Band gaps for a set of crystals of space group R32

For 7 crystals of space group R32, we calculated the band gaps with PBEsol+D3(BJ) in GPAW 26.7.0, and the results are collected in the table below. All calculations were performed on structures relaxed beforehand with PBE. The column of mean atomic masses follows from the composition alone and required no calculation. It is common for band gaps from PBEsol+D3(BJ) to come out smaller than measured ones.

| crystal | band gap (eV) | mean atomic mass (u) |
|---|---|---|
| KBe2BO3F2 | 5.96 | 17.1 |
| KBe2BCl2O3 | 5.52 | 20.8 |
| GaIn3O6 | 1.12 | 51.0 |
| GaInO3 | 1.22 | 46.5 |
| BaAl2PbO6 | 0.00 | 49.4 |
| ZnSnO3 | 0.82 | 46.4 |
| AlGaO3 | 3.69 | 28.9 |

There is a clear tendency for the mean atomic mass to be lower in crystals whose band gap is larger. Exceptions do occur. GaIn3O6 has a larger band gap than BaAl2PbO6 (1.12 eV against 0.00 eV), yet its mean atomic mass is higher (51.0 u against 49.4 u). Among the crystals listed, the largest band gap is found for KBe2BO3F2, at 5.96 eV, while BaAl2PbO6 has the smallest, at 0.00 eV.